We calculated the minimum direct gaps of 12 crystals of space group Cmmm that contain oxygen. The method was PBEsol, and the runs were done in GPAW. All structures had already been relaxed with LDA. The values here were calculated on those structures. One column is different. The mean atomic mass comes from the formula, not from the calculations.

| crystal | mean atomic mass (u) | minimum direct gap (eV) |
|---|---|---|
| HfSn2Pb3O9 | 79 | 2.59 |
| HfTi2Pb3O9 | 69 | 2.05 |
| Mg6ZnCdO8 | 28 | 1.97 |
| HfSiO4 | 45 | 1.84 |
| SnSiO4 | 35 | 2.36 |
| ZrTiO4 | 34 | 2.36 |
| ZrHfO4 | 56 | 3.68 |
| TiPbO4 | 53 | 0.93 |
| HfSnO4 | 60 | 2.49 |
| HfGeO4 | 53 | 1.68 |
| SiGeO4 | 27 | 3.34 |
| ZrSiO4 | 31 | 1.39 |

ZrHfO4 has the largest minimum direct gap here, 3.68 eV. TiPbO4 has the smallest, 0.93 eV. Put the minimum direct gap next to the mean atomic mass. No clear pattern shows up in this set.